**Crystals that contain antimony and their elastic constant C44, volume per atom and Young's modulus**

The table that follows gathers 15 crystals that contain antimony together with their elastic constant C44, volume per atom and Young's modulus. The values are not measured but calculated, with PET-OMat-S as implemented in UPET.

```
crystal            structure  C44 (GPa)  volume per atom (Å³)  Young's modulus (GPa)
Co3Cu3Sb2               P4mm         50                13.642                 132.86
Li3Sb                  Fm-3m         45                17.573                  56.38
MgCuSb          half-Heusler         43                20.182                  91.57
LiLaSb2O7              I-4m2         34                14.159                 114.97
AlB2Sb3                I-4m2         29                22.063                  85.87
Ga3InSb2As2             P3m1         24                28.408                  70.46
Fe2Pt2SnSb               R3m         23                19.579                  73.73
Ga4In4Bi3SbAs4           R3m         20                31.099                  59.17
Al2GaIn3Sb6             P3m1         19                33.281                  54.33
PtSb               NiAs type         18                21.357                  66.82
MnAlSbS                  R3m         16                25.848                  54.40
GaIn3Sb4                 R3m         16                34.969                  46.91
La2CuRuSb4             P-4m2         14                25.395                  53.56
Na2Al2SiSb              P4mm         14                24.113                  35.74
CaCu4Sb12               Im-3         11                25.515                  40.56
```

Looking down the table, I see that the crystals with a higher Young's modulus mostly show a higher elastic constant C44 too. I note an exception in Fe2Pt2SnSb and Li3Sb. Although Fe2Pt2SnSb has a higher Young's modulus (73.73 GPa) than Li3Sb (56.38 GPa), its elastic constant C44 of 23 GPa is lower than the 45 GPa found for Li3Sb.